Calculated shear modulus, volume per atom and elastic constant C12 of crystals that contain aluminium

The following table gives shear modulus, volume per atom and elastic constant C12 for 19 crystals that contain aluminium. The values were obtained with MACE-MPA-0, as implemented in MACE.

\begin{tabular}{lrrr}
\hline
crystal & shear modulus (GPa) & volume per atom (Å³) & C12 (GPa) \\
\hline
AlNO4 (I-4) & 32.0 & 11.3 & 12.77 \\
La3Al (Cu3Au type) & 23.9 & 30.9 & 23.33 \\
AlIn5P6 (P-4m2) & 30.9 & 25.6 & 34.20 \\
LaAl6 (P4/nbm) & 23.6 & 20.4 & 35.18 \\
Al3Ga4InAs8 (R3m) & 29.5 & 24.3 & 47.42 \\
Zr2AlBiTe2 (P-4m2) & 50.0 & 23.9 & 69.93 \\
Al2Au (antifluorite) & 48.0 & 18.5 & 82.94 \\
Ti4Al2PC (P-3m1) & 72.3 & 15.0 & 84.46 \\
VAlN2 (P-4m2) & 42.0 & 11.0 & 111.28 \\
AlFeO3 (R32) & 86.5 & 9.7 & 115.87 \\
AlCo4Ge3 (R3) & 91.2 & 12.3 & 117.65 \\
AlCu2Pt (I-4m2) & 52.0 & 13.3 & 122.26 \\
Al4PN3 (P-43m) & 70.9 & 12.6 & 125.16 \\
Ti4Al6Co7 (Im-3m) & 55.9 & 13.5 & 132.21 \\
Al4Co3Ni4 (P3m1) & 54.3 & 12.1 & 141.26 \\
AlIn2RuO6 (R-3) & 60.9 & 11.2 & 154.10 \\
NbAlMo (P3m1) & 55.4 & 16.3 & 154.26 \\
NbAl2Ir (I-4m2) & 54.4 & 15.5 & 162.58 \\
Ti2Al3C4 (P6\_3/mmc) & 127.3 & 10.9 & 182.49 \\
\hline
\end{tabular}

The highest shear modulus belongs to Ti2Al3C4 (127.3 GPa). The lowest belongs to LaAl6 (23.6 GPa). Crystals with a higher shear modulus mostly have a higher elastic constant C12 as well. AlCo4Ge3 does not follow this tendency: its shear modulus is higher than that of NbAl2Ir (91.2 GPa compared with 54.4 GPa), yet its elastic constant C12 is lower (117.65 GPa compared with 162.58 GPa). Ti4Al2PC is also an exception: its shear modulus is higher than that of Al4Co3Ni4 (72.3 GPa against 54.3 GPa), yet its elastic constant C12 is lower (84.46 GPa against 141.26 GPa). Crystals that contain titanium, 3 in this table, reach a mean shear modulus of 85.2 GPa. The remaining crystals have a mean of 50.3 GPa.